Band gaps across crystals of space group P2_1

Here we have 8 crystals of space group P2_1, and the table gives their band gaps as we calculate them with rev-vdW-DF2 in Quantum ESPRESSO 7.5. We don't compute the mean atomic mass. It follows directly from the chemical formula.

| crystal | mean atomic mass (u) | band gap (eV) |
|---|---|---|
| GeSn3O4 | 61.59 | 1.46 |
| GaAsP2S6 | 39.90 | 0.90 |
| Ge4Se3S | 69.94 | 0.79 |
| GaAsP2Se6 | 68.04 | 0.63 |
| PdPtSe3S | 95.08 | 0.32 |
| GaAsP2Te6 | 97.22 | 0.20 |
| Pd2Se3S | 80.30 | 0.00 |
| Pd2TeSe3 | 96.23 | 0.00 |

Band gap and mean atomic mass tend to pull in opposite directions here: a larger band gap usually comes with a lower mean atomic mass. Not every pair follows it. GaAsP2Te6 has a band gap of 0.20 eV and Pd2Se3S one of 0.00 eV, but the mean atomic mass of GaAsP2Te6 is 97.22 u, which is higher than the 80.30 u of Pd2Se3S. In the series GaAsP2S6 0.90 eV, GaAsP2Se6 0.63 eV, GaAsP2Te6 0.20 eV, one element moves down its group, and the band gap drops at every step.